Calculated lattice parameter c and formation energy of crystals of space group P-4

The table below gives the calculated lattice parameter c and formation energy of 6 crystals of space group P-4, obtained with MACE-MPA-0+D3(BJ) in MACE.

<table>
<tr><th>crystal</th><th>c (Å)</th><th>formation energy (eV/atom)</th></tr>
<tr><td>La2Y2ScAl3O12</td><td>7.70</td><td>−3.57</td></tr>
<tr><td>La2Y2Sc3AlO12</td><td>7.95</td><td>−3.63</td></tr>
<tr><td>Zn4Si3GeN8</td><td>8.37</td><td>−0.78</td></tr>
<tr><td>Zn4Si3GeP8</td><td>10.41</td><td>−0.28</td></tr>
<tr><td>Zn4Si3GeAs8</td><td>10.87</td><td>−0.15</td></tr>
<tr><td>Zn4Si3GeSb8</td><td>11.95</td><td>0.09</td></tr>
</table>

On the whole, the lattice parameter c is larger where the formation energy is higher. Not every pair fits. La2Y2ScAl3O12 has a formation energy of −3.57 eV/atom and La2Y2Sc3AlO12 one of −3.63 eV/atom, yet the lattice parameter c of La2Y2ScAl3O12 (7.70 Å) is smaller than that of La2Y2Sc3AlO12 (7.95 Å). At the top end, Zn4Si3GeSb8 reaches a formation energy of 0.09 eV/atom, and at the bottom end La2Y2Sc3AlO12 has −3.63 eV/atom.